**Volume per atom and transverse speed of sound for crystals that contain lithium**

For 14 crystals that contain lithium, the table reports volume per atom and transverse speed of sound. All entries come from MACE-MPA-0+D3(BJ) calculations run in MACE.

| crystal | volume per atom (Å³) | transverse speed of sound (km/s) |
|---|---|---|
| Li2MgO2 (P-3m1) | 8.53 | 5.543 |
| Li8SnO6 (P6_3cm) | 9.94 | 3.865 |
| Li2NbVO6 (R-3) | 10.11 | 4.619 |
| SrCaLi8B4O12 (P2/m) | 10.32 | 3.589 |
| LiNbO3 (R3c) | 10.81 | 3.376 |
| LiInO2 (R-3m) | 10.91 | 2.971 |
| Li3TaNb2O9 (Cm) | 12.68 | 2.400 |
| LiAgS (Cmcm) | 17.52 | 1.689 |
| CsLiNb2O6 (R3) | 17.64 | 2.301 |
| Li2AgCl3 (Immm) | 18.18 | 2.251 |
| NaLiS2 (P-3m1) | 18.45 | 2.316 |
| NaLiS2 (P3m1) | 18.46 | 2.484 |
| LiGaSe2 (I-42d) | 22.82 | 2.112 |
| LiGa2AgSe4 (I-4) | 23.74 | 1.751 |

Sorting by transverse speed of sound shows a tendency: the higher the transverse speed of sound, the smaller the volume per atom, with some departures. Consider NaLiS2 (P3m1) and LiAgS. Although the transverse speed of sound of NaLiS2 (P3m1) is higher (2.484 km/s against 1.689 km/s), its volume per atom is larger: 18.46 Å³ against 17.52 Å³. Mean transverse speed of sound: 3.583 km/s for the 8 crystals that contain oxygen, 2.100 km/s for the others. Li2MgO2 has the highest transverse speed of sound in the table, at 5.543 km/s, and LiAgS the lowest, at 1.689 km/s.